### A computational survey of minimum direct gaps in crystals that contain strontium

This table collects HSEsol results for the minimum direct gaps of 16 crystals that contain strontium. I performed the calculations with VASP. All structures were relaxed with PBE prior to the calculations reported here. Note on the mass column: these values follow from the formulas and were not computed.

| crystal | structure | mean atomic mass (u) | minimum direct gap (eV) |
|---|---|---|---|
| BaSrHf2O6 | P4/mmm | 67.8 | 5.36 |
| Sr2CaO3 | P-3m1 | 43.9 | 5.00 |
| SrSnF4 | P2_1 | 47.1 | 4.73 |
| BaSrZr2O6 | R3m | 50.3 | 4.69 |
| Ba2SrTi3O9 | P3m1 | 43.3 | 4.08 |
| SrTiO3 | R3m | 36.7 | 4.07 |
| SrTiO3 | P4mm | 36.7 | 3.81 |
| BaSrTi2O6 | Pmm2 | 41.7 | 3.74 |
| BaSrTi2O6 | R3m | 41.7 | 3.72 |
| Sr3HfTi2O9 | P4/mmm | 45.4 | 3.51 |
| BaSrTi2O6 | Fm-3m | 41.7 | 3.06 |
| SrSnO3 | Imma | 50.9 | 3.05 |
| BaSr2Sn3O9 | P4/mmm | 54.2 | 3.04 |
| SrSc2HfO6 | P4/mmm | 45.2 | 2.95 |
| SrScCuS3 | Cmcm | 48.7 | 2.10 |
| SrCuSb | half-Heusler | 91.0 | 1.04 |

I find no clear relation between the minimum direct gap and the mean atomic mass in this set. At the upper end of the minimum direct gap values lies BaSrHf2O6 with 5.36 eV. At the lower end lies SrCuSb with 1.04 eV. Averaged over the 13 crystals that contain oxygen, the minimum direct gap is 3.85 eV. The remaining crystals average 2.62 eV.